**Crystals of space group I-42m that contain antimony: calculated band gap, volume per atom and density**

Calculations with LDA in VASP were carried out for 6 crystals of space group I-42m that contain antimony, and the resulting band gap, volume per atom and density are collected below.

| crystal | band gap (eV) | volume per atom (Å³) | density (g/cm³) |
|---|---|---|---|
| Al3GaSb4 | 0.74 | 28.56 | 4.635 |
| NaAg2SbS4 | 0.51 | 23.71 | 4.279 |
| AlGa3Sb4 | 0.37 | 28.04 | 5.353 |
| Cu3SbTe4 | 0.00 | 26.52 | 6.440 |
| In4Sb2AsP | 0.00 | 29.77 | 5.638 |
| Cu3SbSe4 | 0.00 | 21.59 | 6.041 |

A higher density mostly goes with a smaller band gap. An exception is seen for Al3GaSb4 and NaAg2SbS4: Al3GaSb4 has the higher density of the two (4.635 g/cm³ against 4.279 g/cm³), yet its band gap is larger (0.74 eV against 0.51 eV).